We calculated the mean nearest-neighbour distance, electron affinity, band gap and surface energy of 15 films with (001) faces that contain oxygen using r2SCAN as implemented in VASP, and the results are collected in the following table.

```
crystal,crystal structure,film,mean nearest-neighbour distance (Å),electron affinity (eV),band gap (eV),surface energy (J/m²)
GeO2(001),P4_12_12,12.6 Å,1.73,5.65,2.692,1.69
BiVO4(001),I4_1/a,11.6 Å,1.82,5.04,2.468,0.46
TaNO(001),P2_1/c,7.7 Å,1.94,4.86,2.253,1.80
CdO(001),rock salt,16.5 Å,2.36,4.84,0.162,0.76
TiO2(001),C2/m,18.8 Å,1.86,4.27,2.945,0.63
KTcO4(001),I4_1/a,9.4 Å,1.89,4.15,3.798,0.20
MgTi2O5(001),Cmcm,10.0 Å,1.84,3.65,2.699,1.41
CaMoO4(001),I4_1/a,5.7 Å,1.86,3.63,4.044,0.53
MgGeO2(001),Pnma,5.0 Å,1.88,2.89,3.339,0.49
LaNbO4(001),I4_1/a,11.7 Å,1.96,2.78,4.384,0.81
MgZnO2(001),I4_1/amd,6.4 Å,2.10,2.73,1.842,0.94
Al2Si2O7(001),C2/c,8.8 Å,1.63,1.53,5.456,1.64
BaGeO3(001),P2_12_12_1,19.3 Å,1.93,1.40,4.033,0.42
LiScO2(001),P4_12_12,9.9 Å,1.93,1.29,3.942,1.35
CsClO4(001),F-43m,8.1 Å,1.75,1.05,6.415,0.07
```

Among the crystals in the table, GeO2(001) has the largest electron affinity (5.65 eV), whereas CsClO4(001) has the smallest (1.05 eV). The electron affinity tends to decrease as the band gap increases, so that crystals whose band gap is larger mostly show a smaller electron affinity. Not all pairs follow the trend. For TiO2(001), the band gap is larger than for MgZnO2(001) (2.945 eV against 1.842 eV), while the electron affinity of TiO2(001) (4.27 eV) is larger than that of MgZnO2(001) (2.73 eV). An additional exception appears for GeO2(001) and CdO(001), where the larger band gap belongs to GeO2(001) (2.692 eV, as opposed to 0.162 eV) even though the electron affinity of GeO2(001) is larger (5.65 eV compared with 4.84 eV). While the band gap hardly differs between GeO2(001) (2.692 eV) and MgTi2O5(001) (2.699 eV), the electron affinity does, being 5.65 eV for the former and 3.65 eV for the latter.